For 8 point defects in crystals that contain aluminium, the maximum atomic spin moment and maximum gap near the Fermi level were calculated with PBE using GPAW, and the results are collected in the following table.

<table>
<tr><th>crystal</th><th>crystal structure</th><th>defect</th><th>max. spin moment of an atom (μB)</th><th>max. gap near the Fermi level (eV)</th></tr>
<tr><td>AlInCu2O4</td><td>C2/m</td><td>12.5% Pd</td><td>0.36</td><td>0.21</td></tr>
<tr><td>Al5As4P</td><td>R3m</td><td>As interstitial, cell of 31 atoms</td><td>0.22</td><td>0.41</td></tr>
<tr><td>Al2InAs2P</td><td>Imm2</td><td>Al-on-As antisite (next to 4 Al), cell of 30 atoms</td><td>0.17</td><td>0.66</td></tr>
<tr><td>Hf2VAlO8</td><td>I-4</td><td>O vacancy (next to 1 V), cell of 23 atoms</td><td>1.21</td><td>1.02</td></tr>
<tr><td>AlInCdO4</td><td>Imma</td><td>Cd vacancy, cell of 27 atoms</td><td>0.31</td><td>1.06</td></tr>
<tr><td>Al2O3</td><td>C2/m</td><td>H interstitial, cell of 31 atoms</td><td>0.17</td><td>1.59</td></tr>
<tr><td>VAlO4</td><td>P6_3mc</td><td>Zn-doped, cell of 36 atoms</td><td>0.05</td><td>3.20</td></tr>
<tr><td>Mg2NbAlO6</td><td>R3</td><td>Na-doped, cell of 40 atoms</td><td>0.08</td><td>3.69</td></tr>
</table>

- Of all the entries, Na-doped Mg2NbAlO6 reaches the largest maximum gap near the Fermi level and AlInCu2O4 with 12.5% Pd the smallest maximum gap near the Fermi level, at 3.69 eV and 0.21 eV respectively.
- In most cases, a crystal with a larger maximum atomic spin moment has a smaller maximum gap near the Fermi level.
- An exception to the tendency is found in the O vacancy in Hf2VAlO8 and the As interstitial in Al5As4P, where the maximum atomic spin moment is larger for the O vacancy in Hf2VAlO8 (1.21 μB versus 0.22 μB) while the maximum gap near the Fermi level of the O vacancy in Hf2VAlO8 is larger (1.02 eV versus 0.41 eV).
- Averaged over the 3 crystals that contain indium, the maximum gap near the Fermi level is 0.64 eV. For the remaining crystals the mean is 1.98 eV.